**Crystals that contain nitrogen, with calculated formation energy and density of states near the Fermi level**

For 11 crystals that contain nitrogen, the formation energy and density of states near the Fermi level were calculated with rVV10, using VASP. The results are given in the following table. Unlike the other columns, the mean atomic mass was not calculated but derived from the formula.

| crystal | structure | mean atomic mass (u) | formation energy (eV/atom) | DOS within 0.2 eV of the Fermi level (states/eV per atom) |
|---|---|---|---|---|
| ZrHfNb2N4 | P3m1 | 63.9 | -1.40 | 0.31 |
| ScBN2 | C2/m | 20.9 | -1.18 | 0.13 |
| ZrNb2VN4 | P3m1 | 48.0 | -1.18 | 0.30 |
| TaNb2CN2 | P-6m2 | 67.8 | -0.88 | 0.43 |
| Al2IN | P-6m2 | 48.7 | -0.37 | 0.18 |
| AlBPN | P3m1 | 20.7 | -0.08 | 0.22 |
| AlBAsN | P3m1 | 31.7 | 0.01 | 0.15 |
| ScB3N4 | P-6m2 | 16.7 | 0.16 | 0.20 |
| AlBSbN | P3m1 | 43.4 | 0.21 | 0.18 |
| OsBrN | P-6m2 | 94.7 | 0.85 | 0.88 |
| B3SbN4 | P-6m2 | 26.3 | 1.13 | 0.31 |

No clear connection between the mean atomic mass and the formation energy is apparent in these data. Along AlBPN -0.08 eV/atom, AlBAsN 0.01 eV/atom, AlBSbN 0.21 eV/atom, where a single element moves down its group, the formation energy increases from each member to the next.